# Comparing minimum optical phonon frequency, volume per atom, density and maximum zone-centre phonon frequency without LO shift across crystals that contain oxygen

This table gives calculated minimum optical phonon frequency, volume per atom, density and maximum zone-centre phonon frequency without LO shift for 7 crystals that contain oxygen. All values come from PET-OMat-S calculations that we run in UPET 0.3.1.

| crystal | structure | min. optical phonon at Γ (cm⁻¹) | volume per atom (Å³) | density (g/cm³) | max. phonon at Γ, no LO shift (cm⁻¹) |
|---|---|---|---|---|---|
| AlAsO4 | P-42_1m | -26.02 | 9.395 | 4.9 | 769.5 |
| CdP2O6 | P-31m | 130.58 | 10.098 | 4.9 | 871.5 |
| Ti2TaRuO8 | Pmmm | -179.05 | 11.146 | 6.3 | 738.8 |
| Hf2TaGeO8 | Pmm2 | -123.87 | 11.182 | 9.1 | 688.8 |
| TaO2 | P4_2/mnm | 78.73 | 11.947 | 9.9 | 671.3 |
| SrFe2PbO6 | P4/mmm | 30.22 | 12.029 | 6.9 | 506.5 |
| Cr2TlBiO6 | Pmm2 | 53.79 | 13.585 | 7.5 | 617.6 |

Of all the crystals here, CdP2O6 shows the highest minimum optical phonon frequency, at 130.58 cm⁻¹, while Ti2TaRuO8 shows the lowest minimum optical phonon frequency, at -179.05 cm⁻¹. For this set of crystals, knowing the minimum optical phonon frequency tells us little about the volume per atom. The mean minimum optical phonon frequency is -74.73 cm⁻¹ for the 3 crystals that contain tantalum, compared with 47.14 cm⁻¹ for the rest of the table. In this table, a negative frequency stands for an imaginary one. An imaginary frequency shows that the structure is not stable in this form.